Computed minimum direct gap, electron affinity, surface energy and ionisation energy for films with (11-20) faces

We calculated the minimum direct gap, electron affinity, surface energy and ionisation energy of 12 films with (11-20) faces with PBE, using VASP 6.6.1, and list them in the following table.

```
crystal            crystal structure    film  minimum direct gap (eV)  electron affinity (eV)  surface energy (J/m²)  ionisation energy (eV)
InN(11-20)                  wurtzite   5.4 Å                      0.4                     4.8                    1.3                   5.186
GaInSe3(11-20)                   R3c   3.4 Å                      0.8                     5.4                    0.3                   5.985
MgCdS2(11-20)                   R-3m  11.4 Å                      0.9                     4.3                    0.7                   5.193
AgSbTe2(11-20)                  R-3m   4.4 Å                      0.9                     3.6                    0.2                   4.360
Cd4Te3Se(11-20)                  R3m  11.5 Å                      1.2                     4.2                    0.2                   5.366
GaAlAs2(11-20)                  P3m1  10.1 Å                      1.4                     3.9                    0.6                   5.255
NaBiTeSe(11-20)                  R3m   8.7 Å                      1.5                     3.5                    0.3                   4.887
Cd5Se2S3(11-20)                  R3m   6.4 Å                      1.6                     4.2                    0.3                   5.798
YCuTeO(11-20)                   P3m1   6.0 Å                      1.7                     2.8                    0.2                   4.177
MgZn2O3(11-20)                  P3m1   6.5 Å                      1.8                     3.9                    1.0                   5.709
Zn3CdSe2S2(11-20)               P3m1   6.0 Å                      2.1                     3.9                    0.3                   5.924
Mg4TeSe3(11-20)                  R3m  10.8 Å                      2.2                     3.5                    0.4                   5.666
```

The largest minimum direct gap in the table belongs to Mg4TeSe3(11-20) (2.2 eV), the smallest minimum direct gap to InN(11-20) (0.4 eV). In most cases, the larger the minimum direct gap, the smaller the electron affinity. Exceptions exist. One is Cd5Se2S3(11-20), whose minimum direct gap of 1.6 eV is larger than the 0.9 eV of AgSbTe2(11-20), while its electron affinity of 4.2 eV is larger than the 3.6 eV of AgSbTe2(11-20).